# Calculated formation energy and maximum atomic spin moment of crystals that contain barium

The following table gives calculated values for 11 crystals that contain barium: the formation energy and maximum atomic spin moment, obtained with PBE in VASP.

```
crystal	structure	formation energy (eV/atom)	max. spin moment of an atom (μB)
Ba2MnO3	C2/c	-2.17	4.16
Ba2Mn2BiSb3	I4mm	-0.48	3.82
Ba5Cr2Al3Sn	P-6m2	-0.02	3.77
BaMnSbF	P4/nmm	-1.77	3.76
Ba3CrSb2As	Cmce	-0.79	3.03
BaMn2Al9	C2/c	-0.03	2.31
BaFe2As2	I4/mmm	-0.56	1.45
Ba2VBiO6	P4/mmm	-2.18	0.68
Ba3Ga4Ni4	I-43m	-0.32	0.00
BaNiAs	P2_13	-0.75	0.00
BaGa9Ni2	P6/mmm	-0.33	0.00
```

No clear connection between the maximum atomic spin moment and the formation energy can be read from this table.

These results do not tell us whether each crystal can actually be made. Some of them are known only from calculations.